Calculated values: density and volume per atom of crystals with the antifluorite structure

This table covers 14 crystals with the antifluorite structure. Their density and volume per atom were obtained from calculations with PBE in VASP 6.6.1.

```
crystal,density (g/cm³),volume per atom (Å³)
K2S,1.76,34.8
Be2Si,2.08,12.3
Al2O,2.52,15.4
Ti2Si,3.89,17.6
Sc2Cd,4.19,26.7
Ba2S,4.62,36.8
Ge2Sn,5.59,26.1
Ba2O,5.82,27.7
Ni2Ru,8.34,14.5
Co2Ru,8.57,14.1
Cu2Re,10.96,15.8
Hf2C,13.19,15.5
W2S,14.11,15.7
Re2Br,14.63,17.1
```

The volume per atom ranges from 12.3 Å³ for Be2Si to 36.8 Å³ for Ba2S. Across the table, the density and the volume per atom vary without a recognizable connection.

Density is obtained by dividing the mean atomic mass by the volume per atom. When the mass is given in u and the volume in Å³, the factor 1.6605 converts the result to g/cm³. The mean volume per atom is 29.1 Å³ for the 3 crystals that contain sulfur and 18.4 Å³ for all other crystals in the table.

Calculations with PBE typically overestimate volumes somewhat, which leads to densities slightly below measured ones.